**Crystals that contain antimony: maximum zone-centre phonon frequency without LO shift and mean nearest-neighbour distance**

This data set contains 10 crystals that contain antimony. For each, SIESTA with LDA provides the calculated maximum zone-centre phonon frequency without LO shift and mean nearest-neighbour distance.

\begin{tabular}{lrr}
\hline
crystal & max. phonon at Γ, no LO shift (cm⁻¹) & mean nearest-neighbour distance (Å) \\
\hline
InBSbN (R3m) & 923 & 1.884 \\
Sb2TeSe2 (R-3m) & 196 & 2.885 \\
Sb2S3 (R-3m) & 292 & 2.717 \\
Li2RuSb2 (Cmcm) & 337 & 2.722 \\
B2SbN (P-6m2) & 1087 & 1.918 \\
ScSb (rock salt) & 225 & 2.879 \\
GeSb2Se4 (R-3m) & 199 & 2.783 \\
Al2GaSb3 (Imm2) & 323 & 2.643 \\
BiSbSe3 (C2/m) & 186 & 2.740 \\
BSb (P-6m2) & 734 & 2.138 \\
\hline
\end{tabular}

The maximum zone-centre phonon frequency without LO shift ranges from 186 cm⁻¹ for BiSbSe3 to 1087 cm⁻¹ for B2SbN. The data show a tendency for the mean nearest-neighbour distance to fall as the maximum zone-centre phonon frequency without LO shift rises, so crystals with a higher maximum zone-centre phonon frequency without LO shift mostly show a smaller mean nearest-neighbour distance. Compare ScSb with BiSbSe3: ScSb has a higher maximum zone-centre phonon frequency without LO shift (225 cm⁻¹ against 186 cm⁻¹), and still its mean nearest-neighbour distance is larger (2.879 Å against 2.740 Å). The mean maximum zone-centre phonon frequency without LO shift is 915 cm⁻¹ among the 3 crystals that contain boron and 251 cm⁻¹ among the others.